Crystals that contain oxygen and their computed band gaps

We computed band gaps with LDA (VWN) in FLEUR MaX-R8.1 for 9 crystals that contain oxygen, and the table gives the results. Before these calculations, the crystal structures were relaxed with a different method, PBEsol. The mean atomic mass in the table is not a calculated result: it follows directly from the chemical formula.

| crystal | band gap (eV) | mean atomic mass (u) |
|---|---|---|
| Li2TaNbO6 (R3) | 4.1 | 38.37 |
| AlGaO3 (C2/m) | 3.1 | 28.94 |
| LaYAl2O6 (P4/mmm) | 3.1 | 37.78 |
| CuScO2 (R-3m) | 2.2 | 35.12 |
| Mg3ZnS2O2 (Cmmm) | 2.1 | 29.30 |
| ZnO (wurtzite) | 0.8 | 40.69 |
| ZnO (zinc blende) | 0.6 | 40.69 |
| RuO2 (rutile) | 0.0 | 44.36 |
| Zr2CO (R-3m) | 0.0 | 52.61 |

The mean atomic mass and the band gap tend to move in opposite directions: where the mean atomic mass is higher, the band gap is mostly smaller. Look at Li2TaNbO6 and Mg3ZnS2O2 to see that the rule is not strict: Li2TaNbO6 has a higher mean atomic mass (38.37 u against 29.30 u), but a larger band gap (4.1 eV against 2.1 eV).

Whether all of these crystals can be made is not something these calculations show. A few of them exist only on paper.